**Table of crystals that contain oxygen with computed band gaps**

We computed band gaps with DD-PBE0 in VASP for 13 crystals that contain oxygen, and the table gives the results. The crystal structures had been relaxed beforehand, using HSE06. The mean atomic mass simply comes from the formula and is not an output of the calculations.

| crystal | mean atomic mass (u) | band gap (eV) |
|---|---|---|
| NbAlO4 (C2/m) | 30.6 | 6.1 |
| GaAsO3 (R3m) | 38.5 | 5.0 |
| Sr2ZrSnO6 (P4/mmm) | 48.1 | 4.9 |
| CaSn2O5 (C2/c) | 44.7 | 4.0 |
| AlHgNO (Pmma) | 64.4 | 3.6 |
| AlCuO2 (R-3m) | 30.6 | 3.5 |
| ZrSnPb2O6 (P4/mmm) | 72.0 | 3.5 |
| Ba2HfTiO6 (P4/mmm) | 59.7 | 3.4 |
| ZrGe2SnO6 (P4/mmm) | 45.1 | 2.3 |
| CaPb2O5 (C2/c) | 66.8 | 1.7 |
| BaSr3Sb2O (I4mm) | 94.2 | 1.5 |
| BaCa3Sb2O (I4mm) | 73.9 | 1.5 |
| BaSrCa2Sb2O (Imm2) | 80.7 | 1.4 |

- Looking at the band gap, NbAlO4 sits at the top with 6.1 eV, while BaSrCa2Sb2O is at the bottom with 1.4 eV.
- As a rule, crystals with a higher mean atomic mass here have a smaller band gap, though not every pair follows it.
- Look at Sr2ZrSnO6 and AlCuO2 to see that the rule is not strict: Sr2ZrSnO6 has a higher mean atomic mass (48.1 u against 30.6 u), but a larger band gap (4.9 eV against 3.5 eV).
- Among the crystals that contain antimony, 3 in number, the mean band gap is 1.5 eV. For the other crystals it is 3.8 eV.